Calculated with r2SCAN+D3(BJ) in the unnamed code, the volume per atom, formation energy, minimum direct gap and density of 17 crystals of three elements are collected in the table below.

```
crystal      structure  volume per atom (Å³)  formation energy (eV/atom)  minimum direct gap (eV)  density (g/cm³)
H3C4S           P2_1/c                11.433                      0.0067                     2.80              1.5
As3PSe6             Pm                23.592                     -0.0699                     0.34              5.1
H16C11O2           P-1                 7.970                     -0.1956                     3.15              1.3
In2AsP             R3m                26.722                     -0.3586                     0.52              5.2
In7As6P             R3                27.675                     -0.3688                     0.29              5.5
Ge2As2O         Cmc2_1                20.861                     -0.3987                     1.18              5.0
W4Te3Se5            Pm                22.502                     -0.4000                     1.10              9.3
Sn3Se4S2          C2/m                25.274                     -0.4921                     1.39              5.4
CuBS2            I-42d                13.852                     -0.5166                     1.93              4.2
Zn3Te2Se          P3m1                26.124                     -0.6052                     1.08              5.6
Ga2SnI6             R3                40.571                     -0.7874                     2.26              4.6
MoSeS              R3m                19.032                     -0.9022                     1.69              6.0
Al4Se3S3          P2/m                20.053                     -1.0682                     1.20              3.7
CeTeO     half-Heusler                24.885                     -1.3514                     0.91              6.3
Sc4GaN5           R-3m                10.843                     -1.8568                     1.72              4.9
LiSbO3             R-3                11.075                     -1.8696                     4.07              5.3
PaRbF6            Cmme                19.096                     -3.7836                     4.62              4.7
```

Where the minimum direct gap is larger, the volume per atom is usually smaller. The tendency fails for Ga2SnI6 and W4Te3Se5. Although Ga2SnI6 has the larger minimum direct gap, 2.26 eV against 1.10 eV, its volume per atom of 40.571 Å³ is larger than the 22.502 Å³ of W4Te3Se5.

Split by whether they contain phosphorus, the crystals differ in mean minimum direct gap: 0.38 eV for those 3, 2.08 eV for the others. The minimum direct gap ranges from 0.29 eV for In7As6P to 4.62 eV for PaRbF6.